Using VASP with LAK, the minimum direct gaps were calculated for 13 crystals of two elements, and the table below presents them side by side. The structures used here were not relaxed with the same method but had been relaxed beforehand with r2SCAN. Mean atomic mass is included for comparison, but it comes from the formula and not from the calculations.

| crystal | structure | minimum direct gap (eV) | mean atomic mass (u) |
|---|---|---|---|
| Nb2O5 | Pmmn | 3.4 | 38 |
| OsSi | P2_13 | 0.8 | 109 |
| TiO2 | Pbcn | 3.2 | 27 |
| BBr3 | P6_3/m | 1.1 | 63 |
| FeB2 | Pnma | 0.9 | 26 |
| TiO2 | rutile | 2.3 | 27 |
| CdSb | Pbca | 0.7 | 117 |
| GeO2 | rutile | 2.8 | 35 |
| Rb3Bi | Fm-3m | 0.4 | 116 |
| YN | rock salt | 1.2 | 51 |
| CaCl2 | Pnnm | 6.1 | 37 |
| MgO | zinc blende | 4.5 | 20 |
| RbO | Immm | 2.2 | 51 |

If we order the crystals by mean atomic mass, we see that those with a higher mean atomic mass mostly have a smaller minimum direct gap, though not in every case. Nb2O5 and FeB2 run against this tendency. Nb2O5 has the higher mean atomic mass (38 u against 26 u), while its minimum direct gap of 3.4 eV is larger than the 0.9 eV of FeB2. Another case runs against the tendency too. The mean atomic mass of CaCl2 is higher than that of TiO2 (Pbcn), 37 u as against 27 u, but CaCl2 shows a larger minimum direct gap, 6.1 eV as opposed to 3.2 eV. CaCl2 stands out with a minimum direct gap of 6.1 eV, the largest in the table, while the minimum direct gap of Rb3Bi, at 0.4 eV, is the smallest.